For 17 crystals of three elements I calculated the formation energy and volume per atom with PET-MAD-S 1.6, running the calculations in UPET. The table lists the results. The mean atomic mass is not a result of the calculations. It follows directly from each formula.

| crystal | structure | mean atomic mass (u) | formation energy (eV/atom) | volume per atom (Å³) |
|---|---|---|---|---|
| SiSnPb | Cm | 118 | 0.2759 | 31.80 |
| LaYSb2 | P4/mmm | 118 | -1.4262 | 32.64 |
| CdPbS2 | P3m1 | 96 | -0.6240 | 29.87 |
| CaCd3Ge | P4/nmm | 90 | -0.2027 | 23.74 |
| ZrTa3C4 | R-3m | 85 | -0.8302 | 11.56 |
| Ti6AuIr | Pm-3 | 85 | -0.5194 | 16.15 |
| Lu2InN3 | I4/mmm | 84 | -1.4061 | 12.95 |
| ZrHf2C3 | Immm | 81 | -1.1008 | 12.71 |
| ZrHfB2 | P4/mmm | 73 | -0.4662 | 14.43 |
| Si3Ge5Sn2 | R3m | 68 | 0.0685 | 24.24 |
| Ge3Sn3P8 | P-6 | 59 | 0.0850 | 26.45 |
| ZrNb5N6 | P-6m2 | 53 | -1.4370 | 10.91 |
| NbVN2 | Pmm2 | 43 | -1.3164 | 9.78 |
| Ti6CN5 | P2/m | 31 | -1.8568 | 9.67 |
| Na2LiS3 | Amm2 | 25 | -1.0079 | 20.63 |
| TiSi4C5 | R3m | 22 | -0.2883 | 10.88 |
| GaB4N5 | R3m | 18 | -0.9357 | 6.90 |

In this table LaYSb2 reaches the largest volume per atom, 32.64 Å³, while GaB4N5 has the smallest volume per atom, 6.90 Å³. Most crystals with a larger volume per atom also come out with a higher mean atomic mass. Compare Ge3Sn3P8 with ZrTa3C4. With 26.45 Å³ against 11.56 Å³, Ge3Sn3P8 has a larger volume per atom, yet its mean atomic mass of 59 u is lower than the 85 u of ZrTa3C4. The 3 crystals that contain tin have a mean volume per atom of 27.50 Å³, the others one of 15.92 Å³.